This table lists the surface energy, ionisation energy, minimum direct gap and mean nearest-neighbour distance of 12 films that contain selenium. We calculate all values with PBE in GPAW.

| crystal | crystal structure | film | surface energy (J/m²) | ionisation energy (eV) | minimum direct gap (eV) | mean nearest-neighbour distance (Å) |
|---|---|---|---|---|---|---|
| Cs2Se3(100) | Cmc2_1 | 16.2 Å | 0.15 | 4.39 | 0.873 | 2.883 |
| SnPbSe2(11-20) | R-3m | 4.3 Å | 0.15 | 4.69 | 1.410 | 2.791 |
| Bi2Se3(100) | Pnma | 11.7 Å | 0.05 | 5.37 | 1.067 | 2.777 |
| Pb5SeS4(010) | C2/m | 6.4 Å | 0.50 | 4.42 | 0.310 | 2.746 |
| ScSnSe2I(100) | I-4m2 | 9.0 Å | 0.15 | 5.66 | 1.399 | 2.666 |
| Cd3TeSeS(010) | Imm2 | 8.8 Å | 0.24 | 5.42 | 1.165 | 2.611 |
| InAgSe2(110) | I-42d | 8.8 Å | 0.27 | 5.61 | 1.006 | 2.588 |
| AlAgTeSe(010) | Cc | 8.8 Å | 0.26 | 5.38 | 1.668 | 2.536 |
| ZnHgSe2(11-20) | R3m | 8.5 Å | 0.16 | 5.60 | 1.066 | 2.496 |
| Ga2Se3(010) | Cc | 18.0 Å | 0.30 | 5.45 | 1.211 | 2.409 |
| GeSe2(110) | I-42d | 12.9 Å | 0.40 | 6.12 | 1.461 | 2.346 |
| Zn2SeS(11-20) | R3m | 7.9 Å | 0.33 | 5.90 | 2.116 | 2.336 |

At 6.12 eV, the ionisation energy of GeSe2(110) is the highest in the table. Cs2Se3(100) sits at the other end with 4.39 eV. The data show a tendency for the mean nearest-neighbour distance to fall as the ionisation energy rises, so crystals with a higher ionisation energy mostly show a smaller mean nearest-neighbour distance. ScSnSe2I(100) breaks the pattern relative to AlAgTeSe(010). Its ionisation energy is higher (5.66 eV against 5.38 eV), while its mean nearest-neighbour distance is larger (2.666 Å against 2.536 Å).